**The defect formation energy and density of states near the Fermi level of titanium interstitials**

What follows is a table of 13 titanium interstitials together with their defect formation energy and density of states near the Fermi level. The values are not measured but calculated, using PBEsol as implemented in VASP 6.6.1.

| crystal | crystal structure | defect | defect formation energy (eV) | DOS within 0.4 eV of the Fermi level (states/eV per atom) |
|---|---|---|---|---|
| HfTi2NbO8 | Cm | Ti interstitial, cell of 37 atoms | 0.460 | 0.372 |
| Ti3Ag | P6_3/mmc | Ti interstitial, cell of 25 atoms | 0.671 | 1.256 |
| Ti3PtSi4 | Pm | Ti interstitial, cell of 33 atoms | 1.159 | 0.544 |
| BaTi2As2O | P4/mmm | Ti interstitial, cell of 25 atoms | 1.624 | 0.690 |
| TiNbAlC | P-3m1 | Ti interstitial, cell of 33 atoms | 3.053 | 0.451 |
| Ti5Si3 | P6_3/mcm | Ti interstitial, cell of 33 atoms | 3.803 | 0.754 |
| Ti | P6/mmm | Ti interstitial, cell of 37 atoms | 3.865 | 1.127 |
| Ti4HgPbC2 | P-6m2 | Ti interstitial, cell of 33 atoms | 3.872 | 0.484 |
| ZrTiInC | P-6m2 | Ti interstitial, cell of 33 atoms | 3.996 | 0.480 |
| Ti2SnB | P6_3/mmc | Ti interstitial, cell of 33 atoms | 4.262 | 0.460 |
| TiMoC | P3m1 | Ti interstitial, cell of 28 atoms | 5.143 | 0.521 |
| Hf3Ti3N4 | R32 | Ti interstitial, cell of 41 atoms | 5.182 | 0.443 |
| Ti8C5 | R-3m | Ti interstitial, cell of 27 atoms | 6.252 | 0.529 |

As far as this set of crystals is concerned, the density of states near the Fermi level gives no clear indication of the defect formation energy. The densities of states near the Fermi level range from 0.372 states/eV per atom for the Ti interstitial in HfTi2NbO8 up to 1.256 states/eV per atom for the Ti interstitial in Ti3Ag.

The energies of the defects, all of them neutral, are stated for atoms exchanged with the pure elements.